The table contains 7 point defects in crystals that contain platinum. For each crystal it shows the density of states near the Fermi level and change in volume per atom, calculated with r2SCAN in GPAW.

```
crystal	crystal structure	defect	DOS within 0.4 eV of the Fermi level (states/eV per atom)	change in volume (%)
PtIrSi2	P2_1/m	25% Ga	0.220	1.6
Zn3Pt3Sn2	Pmm2	16.7% Al	0.277	0.8
NiPtIr2Si4	Pm	25% Ga	0.277	2.2
PtBi2	P31m	16.7% Pb	0.390	-0.5
CuPt	R-3m	25% Ag	0.422	1.5
AgPt3	Cu3Au type	16.7% Ga	0.532	-0.9
PtBiTe	P2_13	25% W	0.618	-1.2
```

Among these crystals, the density of states near the Fermi level ranges from 0.220 states/eV per atom for PtIrSi2 with 25% Ga to 0.618 states/eV per atom for PtBiTe with 25% W. When the crystals are compared by change in volume per atom, those with a larger change in volume per atom mostly have a lower density of states near the Fermi level. NiPtIr2Si4 with 25% Ga and PtIrSi2 with 25% Ga do not follow this tendency. NiPtIr2Si4 with 25% Ga has the larger change in volume per atom (2.2 % against 1.6 %), but its density of states near the Fermi level is higher (0.277 states/eV per atom against 0.220 states/eV per atom).